### Table of band gaps for crystals of space group Imm2 that contain oxygen

For 7 crystals of space group Imm2 that contain oxygen, the band gaps were calculated with PBEsol using FLEUR MaX-R8.1, and the results are given below. The crystal structures were relaxed beforehand with r2SCAN. Unlike the other columns, the mean atomic mass follows directly from each formula.

```json
[
  {"crystal": "BaSrPb2O6", "mean atomic mass (u)": 73.53, "band gap (eV)": 0.3},
  {"crystal": "Hf2SiSnO8", "mean atomic mass (u)": 52.65, "band gap (eV)": 2.6},
  {"crystal": "BaSrZr2O6", "mean atomic mass (u)": 50.34, "band gap (eV)": 3.4},
  {"crystal": "SiGe2SnO8", "mean atomic mass (u)": 35.00, "band gap (eV)": 1.8},
  {"crystal": "YScAl2O6", "mean atomic mass (u)": 28.38, "band gap (eV)": 3.8},
  {"crystal": "ZnSiO3", "mean atomic mass (u)": 28.29, "band gap (eV)": 2.6},
  {"crystal": "Ti2SiGeO8", "mean atomic mass (u)": 27.04, "band gap (eV)": 1.4}
]
```

Within this table, the band gap does not follow the mean atomic mass in any clear way. YScAl2O6 has the largest band gap, 3.8 eV, while BaSrPb2O6 has the smallest, 0.3 eV.